### Calculated lattice parameter a and band gap of crystals of space group I4_1/a that contain hydrogen

The table below gives the lattice parameter a and band gap of 8 crystals of space group I4_1/a that contain hydrogen, calculated with PBE in VASP.

```json
[
  {"crystal": "HfV2H4", "a (Å)": 5.42, "band gap (eV)": 0.000},
  {"crystal": "ZrCo2H4", "a (Å)": 5.23, "band gap (eV)": 0.000},
  {"crystal": "ZrNb2H4", "a (Å)": 5.75, "band gap (eV)": 0.000},
  {"crystal": "Li4PH", "a (Å)": 5.30, "band gap (eV)": 1.192},
  {"crystal": "Li4AsH", "a (Å)": 5.37, "band gap (eV)": 0.962},
  {"crystal": "Li4HN", "a (Å)": 4.84, "band gap (eV)": 1.978},
  {"crystal": "ZrV2H4", "a (Å)": 5.46, "band gap (eV)": 0.000},
  {"crystal": "NaAlH4", "a (Å)": 5.00, "band gap (eV)": 4.645}
]
```

Taking separately the 3 crystals that contain zirconium, I find a mean band gap of 0.000 eV, compared with 1.755 eV for the other crystals. There is a general tendency for the lattice parameter a to be smaller where the band gap is larger. For Li4AsH and ZrCo2H4 the tendency is reversed. The band gap is 0.962 eV for Li4AsH and 0.000 eV for ZrCo2H4, while the lattice parameter a is 5.37 Å and 5.23 Å, so that the lattice parameter a of Li4AsH is larger despite its larger band gap.

Measured band gaps are usually larger than those obtained with PBE.